**Elemental crystals: elastic constant C11, shear modulus, elastic constant C12 and density**

The table lists elastic constant C11, shear modulus, elastic constant C12 and density for 8 elemental crystals. We compute every value with r2SCAN+D3(BJ), running GPAW.

| crystal | C11 (GPa) | shear modulus (GPa) | C12 (GPa) | density (g/cm³) |
|---|---|---|---|---|
| Cd (hcp) | 138.5 | 23.73 | 55.7 | 8.920 |
| As (R-3m) | 146.3 | 32.40 | 46.0 | 5.764 |
| Tl (hcp) | 37.0 | 4.94 | 33.9 | 11.659 |
| Ca (fcc) | 23.9 | 9.90 | 16.3 | 1.579 |
| Li (bcc) | 15.0 | 4.31 | 13.6 | 0.570 |
| Sr (fcc) | 15.4 | 5.72 | 11.1 | 2.631 |
| Na (bcc) | 9.2 | 3.02 | 7.6 | 1.053 |
| Te (P3_121) | 31.7 | 16.09 | 7.3 | 6.268 |

Of all these crystals, Li shows the lowest density at 0.570 g/cm³, while Tl reaches 11.659 g/cm³, the highest density here. The table shows a clear tendency. Crystals whose density is higher mostly have an elastic constant C11 that is higher too. Take Tl and As. The density of Tl is higher, 11.659 g/cm³ against 5.764 g/cm³, but its elastic constant C11, 37.0 GPa, is lower than that of As, 146.3 GPa.